## Computed values of maximum atomic spin moments: crystals with the spinel structure

The table lists maximum atomic spin moments for 8 crystals with the spinel structure, calculated with AM05 in SIESTA 5.4.2. The calculations used structures previously relaxed with PBEsol. Unlike the other quantities, the mean atomic mass requires no calculation beyond the formula.

```
crystal  mean atomic mass (u)  max. spin moment of an atom (μB)
Mn2SiO4                  28.9                               4.4
Ni2SiO4                  29.9                               1.5
GeNi2O4                  36.3                               1.5
Co2SiO4                  30.0                               2.6
Fe2SiO4                  29.1                               3.6
CuRh2O4                  47.6                               0.1
Ni2CuO4                  35.0                               0.0
ZnNi2O4                  35.3                               0.7
```

A higher mean atomic mass mostly goes with a smaller maximum atomic spin moment in this set. The tendency does not hold in every case. Compare GeNi2O4 and Ni2CuO4: the former has the higher mean atomic mass (36.3 u against 35.0 u), but its maximum atomic spin moment is larger (1.5 μB against 0.0 μB).